The following table gives density of states near the Fermi level, distance to the site's neighbours and change in volume per atom for 16 point defects in crystals that contain tungsten. The values were obtained from PBEsol calculations performed with the unnamed code.

\begin{tabular}{lrrrrr}
\hline
crystal & crystal structure & defect & DOS within 0.4 eV of the Fermi level (states/eV per atom) & mean distance to neighbours (Å) & change in volume (\%) \\
\hline
WSi2 & I4/mmm & Ni-doped, cell of 27 atoms & 0.2 & 2.59 & -0.52 \\
Nb4WCN4 & P3m1 & P-doped, cell of 40 atoms & 0.2 & 2.33 & 2.07 \\
WSiGe & Amm2 & 12.5\% Sn & 0.2 & 2.74 & 1.96 \\
W3Si4Ge2 & C2/m & 12.5\% Ga & 0.2 & 2.66 & 0.91 \\
W3MoSi8 & P2/m & 12.5\% In & 0.2 & 2.72 & 5.50 \\
TaWSi4 & Cmmm & V-doped, cell of 36 atoms & 0.3 & 2.59 & -1.03 \\
WMo7N8 & P-6m2 & 3.12\% B & 0.4 & 2.18 & 0.35 \\
W3Mo2 & I4/mmm & Ta-doped, cell of 25 atoms & 0.5 & 2.74 & 0.45 \\
Pt2W & Immm & Ta-doped, cell of 27 atoms & 0.5 & 2.78 & 0.48 \\
TaW2C & R-3m & In-doped, cell of 28 atoms & 0.5 & 2.97 & 0.11 \\
ReW6 & C2/m & 16.7\% V & 0.5 & 2.68 & -2.48 \\
Ir3W & P6\_3/mmc & Ag-doped, cell of 24 atoms & 0.6 & 2.76 & 0.63 \\
W & bcc & 12.5\% La & 0.6 & 2.79 & 6.36 \\
WMoN2 & P3m1 & C-doped, cell of 36 atoms & 0.7 & 2.04 & 0.47 \\
TiTaW2 & P2/m & 12.5\% Bi & 0.9 & 3.03 & 3.23 \\
Nb3W & Pmmm & 4.17\% Ta, −0.8\% biaxial strain in the (100) plane & 1.0 & 2.80 & -0.05 \\
\hline
\end{tabular}

For these crystals, change in volume per atom and distance to the site's neighbours vary largely independently of one another. In terms of change in volume per atom, W with 12.5% La (6.36 %) and ReW6 with 16.7% V (−2.48 %) mark the two ends of the range.